Computed mean nearest-neighbour distance, transverse speed of sound and elastic constant C11 for selected crystals that contain oxygen

The values in the table were not taken from experiment but calculated with SevenNet-0 in SevenNet: they gave the mean nearest-neighbour distance, transverse speed of sound and elastic constant C11 of 15 crystals that contain oxygen.

```
crystal           structure  mean nearest-neighbour distance (Å)  transverse speed of sound (km/s)  C11 (GPa)
KBa4Bi3O             I4/mcm                                 2.98                               1.4         42
Na2Sn2O3               R-3m                                 2.28                               1.9         74
Be4Te3O               P-43m                                 1.99                               2.0         84
CuO                wurtzite                                 1.94                               1.7        146
Ba3Y2O5F2            I4/mmm                                 2.42                               2.7        148
AlInCdO4                R3m                                 2.02                               2.4        192
PbSb2O6               P-31m                                 2.09                               2.5        196
BaSrRu2O6             Fm-3m                                 2.18                               2.8        196
Ti2ZnNiO6                R3                                 1.92                               3.2        264
SrTi2SnO6             Fm-3m                                 2.14                               4.1        287
SrTiO3     cubic perovskite                                 2.14                               4.5        302
BaHf2PbO6            P4/mmm                                 2.26                               3.1        306
TiSiO4              P-42_1m                                 1.82                               5.7        317
SrHf2PbO6             Fm-3m                                 2.25                               3.2        324
LuAl2GaO6                R3                                 1.93                               3.6        336
```

On the whole, the elastic constant C11 was higher where the transverse speed of sound was higher. This did not hold for SrTiO3 and SrHf2PbO6. Although the transverse speed of sound was higher for SrTiO3 (4.5 km/s) than for SrHf2PbO6 (3.2 km/s), the elastic constant C11 of SrTiO3 (302 GPa) was lower than that of SrHf2PbO6 (324 GPa). The highest elastic constant C11 in the table belonged to LuAl2GaO6, at 336 GPa, while KBa4Bi3O had the lowest elastic constant C11, at 42 GPa. The 4 crystals that contain titanium had a mean elastic constant C11 of 292 GPa, against 186 GPa for the rest.